We report the lattice parameter c, density of states near the Fermi level and mean nearest-neighbour distance of 9 crystals of space group C222, calculated at the PBEsol level with SIESTA.

| crystal | c (Å) | DOS within 0.2 eV of the Fermi level (states/eV per atom) | mean nearest-neighbour distance (Å) |
|---|---|---|---|
| AuSn8Sb | 6.72 | 0.480 | 2.918 |
| In8CdPt | 6.47 | 0.442 | 2.791 |
| In8CdPd | 6.49 | 0.444 | 2.785 |
| CuPdSn8 | 6.37 | 0.401 | 2.784 |
| NiPdSn8 | 6.36 | 0.350 | 2.720 |
| In8CdFe | 6.70 | 0.564 | 2.715 |
| Ti2TaAl6 | 6.98 | 1.107 | 2.713 |
| In8CdNi | 6.46 | 0.435 | 2.691 |
| Ti2Al6Mo | 6.91 | 0.954 | 2.661 |

Ti2TaAl6 shows the highest density of states near the Fermi level in the table, at 1.107 states/eV per atom, while NiPdSn8 shows the lowest, at 0.350 states/eV per atom. As a general tendency, the density of states near the Fermi level is higher in crystals whose lattice parameter c is larger. The trend does not hold for AuSn8Sb and In8CdFe. Although AuSn8Sb has the larger lattice parameter c (6.72 Å versus 6.70 Å), its density of states near the Fermi level of 0.480 states/eV per atom is lower than the 0.564 states/eV per atom of In8CdFe. The mean density of states near the Fermi level comes to 0.398 states/eV per atom across the 3 crystals that contain palladium, and to 0.664 states/eV per atom across the others. The density of states near the Fermi level shows no steady trend as one element moves down its group (In8CdNi 0.435 states/eV per atom, In8CdPd 0.444 states/eV per atom, In8CdPt 0.442 states/eV per atom).